For 14 point defects in crystals that contain germanium, the change in volume per atom and distance to the site's neighbours were calculated with PET-MAD-S 1.6, using UPET 0.3.1. The results are given in the table below.

| crystal | crystal structure | defect | change in volume (%) | mean distance to neighbours (Å) |
|---|---|---|---|---|
| SiGeSn2 | P3m1 | B-doped, cell of 32 atoms | -2.84 | 2.2986 |
| SiGeSn2O8 | Imm2 | Al-doped, cell of 48 atoms | -1.52 | 1.9206 |
| Ge7SnC4 | Cm | P-doped, cell of 36 atoms | -0.57 | 1.9879 |
| Si10GeSn | Cm | 3.33% P | -0.57 | 2.3603 |
| Si8Ge3C5 | P-4 | As-doped, cell of 32 atoms | -0.26 | 2.3198 |
| SrPd2Ge2 | I4/mmm | Ga-doped, cell of 25 atoms | 0.06 | 2.5630 |
| Si4Ge3Sn4C5 | Pm | N-doped, cell of 32 atoms | 0.21 | 2.1684 |
| Si3Ge | Cm | Ga-doped, cell of 24 atoms | 0.72 | 2.3897 |
| Si3Ge5 | P3m1 | 20% Al | 0.93 | 2.4887 |
| Ge | P6_3/mmc | In-doped, cell of 32 atoms | 1.51 | 2.5525 |
| CaSiGe | R3m | 12.5% Sb | 1.58 | 2.6415 |
| NbMoSi2Ge2 | Pm | 12.5% In | 2.15 | 2.8360 |
| SiGe | P-3m1 | 16.7% Pb | 6.29 | 2.6114 |
| W3Si5Ge | Fmm2 | 20% In | 7.87 | 2.7252 |

At the upper end of the change in volume per atom values is W3Si5Ge with 20% In, with 7.87 %. At the lower end is B-doped SiGeSn2, with -2.84 %. The change in volume per atom and the distance to the site's neighbours mostly move in the same direction. A crystal with a larger change in volume per atom usually also has a larger distance to the site's neighbours. Compare N-doped Si4Ge3Sn4C5 and Si10GeSn with 3.33% P: the change in volume per atom is larger for N-doped Si4Ge3Sn4C5 (0.21 % as opposed to -0.57 %), yet the distance to the site's neighbours of N-doped Si4Ge3Sn4C5 is smaller, at 2.1684 Å against 2.3603 Å. The mean change in volume per atom is -1.06 % for the 5 crystals that contain tin, and 2.32 % for all the others.